Record of Fermi velocity, degree of spin polarisation near the Fermi level and net spin moment per atom for crystals that contain cobalt

For 8 crystals that contain cobalt, the Fermi velocity, degree of spin polarisation near the Fermi level and net spin moment per atom were calculated with LDA using VASP 6.6.1. The results are tabulated below. The crystal structures had been relaxed with PBE before these calculations. Mean atomic masses were taken from the formulas, not from the calculations.

```
crystal           mean atomic mass (u)  mean Fermi velocity (×10⁵ m/s)  degree of spin polarisation (%)  net moment per atom (μB)
CoAg3 (P-6m2)                       96                             3.8                            65.42                      0.43
VCo2Ge (Heusler)                    60                             1.6                             2.57                      0.57
VCo2Sn (Heusler)                    72                             1.4                            20.76                      0.64
FeCoNiPt (P4mm)                     92                             2.4                            56.36                      1.37
FeCoPd2 (Pmmm)                      82                             2.5                            72.43                      1.37
MnCoNiPd (Pmm2)                     70                             2.2                            37.94                      1.52
Fe2CoNi (Imm2)                      57                             2.3                            12.79                      1.66
MnFeCoPd (P4mm)                     69                             1.8                            21.92                      1.96
```

Crystals with a higher mean atomic mass mostly had a higher degree of spin polarisation near the Fermi level as well. One case ran the other way: CoAg3, with the higher mean atomic mass (96 u against 82 u for FeCoPd2), had a degree of spin polarisation near the Fermi level of 65.42 %, lower than the 72.43 % of FeCoPd2.